**Calculated band gap and maximum atomic spin moment for crystals of space group R3 that contain oxygen**

The table covers 8 crystals of space group R3 that contain oxygen. For each one it lists the band gap and maximum atomic spin moment, as calculated in CP2K with PBE. The crystal structures were relaxed beforehand with a different method, PBEsol.

```
crystal    band gap (eV)  max. spin moment of an atom (μB)
TiRu2BiO6          0.000                               0.5
ScMn2BiO6          0.000                               4.2
Mn3TeO6            0.000                               4.7
CrNiBi2O6          0.000                               0.0
La2TiBiO6          0.579                               0.8
Ga3FeO6            0.886                               4.2
Sc2FeBiO6          1.115                               4.1
LaFeBi2O6          1.254                               4.1
```

Knowing the maximum atomic spin moment of a crystal here tells you little about its band gap. Of all the crystals listed, Mn3TeO6 has the largest maximum atomic spin moment (4.7 μB) and CrNiBi2O6 the smallest (0.0 μB). Keep in mind that such calculations say nothing about whether every one of these crystals can actually be made, and some are known only on paper.